# Computed bulk modulus and mean nearest-neighbour distance of selected crystals that contain molybdenum

19 crystals that contain molybdenum are listed below with their bulk modulus and mean nearest-neighbour distance. All values were calculated with PET-OMat-S in UPET 0.3.1.

| crystal | structure | bulk modulus (GPa) | mean nearest-neighbour distance (Å) |
|---|---|---|---|
| Ti3MoN2 | Imm2 | 180 | 2.0336 |
| Nb6MoN7 | R-3m | 266 | 2.2013 |
| Ti3Mo3SiGe2 | P-62m | 173 | 2.5795 |
| Nb3MoN4 | Pmm2 | 329 | 2.2125 |
| NbNi6Mo | P2_1/m | 219 | 2.5041 |
| CrW3Mo2N6 | R3 | 334 | 2.1289 |
| Ru4Mo3 | R-3m | 266 | 2.7285 |
| ZrMo3N4 | Cmmm | 290 | 2.1666 |
| TaW2Mo | Cmm2 | 257 | 2.7443 |
| TaAlW5Mo | R3m | 247 | 2.7228 |
| CrWMo2O12 | P1 | 65 | 1.7551 |
| TaCo4Mo | F-43m | 214 | 2.4885 |
| ZrHf2MoN4 | P2/m | 262 | 2.2304 |
| MoTe2 | Pa-3 | 74 | 2.7721 |
| WMoTeO9 | P3m1 | 197 | 1.9066 |
| Ru2WMo | P4/mmm | 275 | 2.7471 |
| Rb4MoSe3S | R3m | 12 | 2.8635 |
| TiVIrMo | F-43m | 224 | 2.6685 |
| ZrTiMoN3 | P3m1 | 270 | 2.1735 |

The highest bulk modulus belongs to CrW3Mo2N6, at 334 GPa. The lowest bulk modulus belongs to Rb4MoSe3S, at 12 GPa. No clear relation between the mean nearest-neighbour distance and the bulk modulus is seen in this table.